### Electron affinity, minimum direct gap and ionisation energy of sheets that contain bismuth

For 9 sheets that contain bismuth we calculated the electron affinity, minimum direct gap and ionisation energy with r2SCAN+rVV10, using VASP, and the results are collected in the following table. The geometries were not relaxed in this step, but earlier with r2SCAN+D3(BJ).

```
crystal                        form  electron affinity (eV)  minimum direct gap (eV)  ionisation energy (eV)
Bi2S2O                 single layer                    3.97                    1.143                   5.112
Bi2Te3                     2 layers                    4.41                    0.882                   5.290
SrBiS2F                    2 layers                    4.42                    0.908                   5.310
Bi2Sb2Te5Se            single layer                    4.44                    1.158                   5.356
Bi2Te2S      turned 180°, Te over S                    4.52                    0.961                   5.444
BiSbTeSe2                  3 layers                    4.72                    0.846                   5.566
BiSb3Te2Se4            single layer                    4.66                    1.224                   5.773
Bi2Se3                 single layer                    5.00                    1.558                   6.214
Bi2S3                  single layer                    5.23                    1.764                   6.645
```

The electron affinity and the ionisation energy mostly rise together here. Not every pair fits. BiSbTeSe2 has an electron affinity of 4.72 eV and BiSb3Te2Se4 one of 4.66 eV, so the electron affinity of BiSbTeSe2 is larger, but the ionisation energy of BiSbTeSe2 is lower: 5.566 eV, compared with 5.773 eV for BiSb3Te2Se4. Bi2S3 has the largest electron affinity here, 5.23 eV, while Bi2S2O has the smallest electron affinity, 3.97 eV.